## Results for crystals that contain silver: Poisson's ratio, minimum optical phonon frequency and maximum zone-centre phonon frequency without LO shift

The Poisson's ratio, minimum optical phonon frequency and maximum zone-centre phonon frequency without LO shift given here for 7 crystals that contain silver were obtained by calculation, with PET-MAD-S 1.6+D3(BJ) as the method and UPET as the code.

<table>
<tr><th>crystal</th><th>Poisson's ratio</th><th>min. optical phonon at Γ (cm⁻¹)</th><th>max. phonon at Γ, no LO shift (cm⁻¹)</th></tr>
<tr><td>CdAg2SnTe4 (I-42m)</td><td>0.394</td><td>25.60</td><td>178</td></tr>
<tr><td>NaIn2AgS4 (C2/m)</td><td>0.347</td><td>32.01</td><td>297</td></tr>
<tr><td>ScAg2SbS4 (P2/m)</td><td>0.373</td><td>34.24</td><td>283</td></tr>
<tr><td>AlGaAg2S4 (I-4)</td><td>0.365</td><td>39.21</td><td>430</td></tr>
<tr><td>GaCd2AgS4 (I-42m)</td><td>0.378</td><td>40.64</td><td>343</td></tr>
<tr><td>AlCd2AgS4 (I-42m)</td><td>0.375</td><td>43.66</td><td>436</td></tr>
<tr><td>AgBiF4 (R-3m)</td><td>0.339</td><td>51.02</td><td>424</td></tr>
</table>

The highest minimum optical phonon frequency in this set belongs to AgBiF4 (51.02 cm⁻¹), and the lowest minimum optical phonon frequency belongs to CdAg2SnTe4 (25.60 cm⁻¹). For most pairs of crystals in the table, the one whose maximum zone-centre phonon frequency without LO shift is higher also has the higher minimum optical phonon frequency. One exception is NaIn2AgS4 compared with ScAg2SbS4. Although the maximum zone-centre phonon frequency without LO shift of NaIn2AgS4 is higher, at 297 cm⁻¹ against 283 cm⁻¹, its minimum optical phonon frequency of 32.01 cm⁻¹ is lower than the 34.24 cm⁻¹ of ScAg2SbS4. For AlGaAg2S4 and AgBiF4, the maximum zone-centre phonon frequency without LO shift is almost equal, at 430 cm⁻¹ and 424 cm⁻¹, whereas the minimum optical phonon frequency is clearly different, at 39.21 cm⁻¹ and 51.02 cm⁻¹.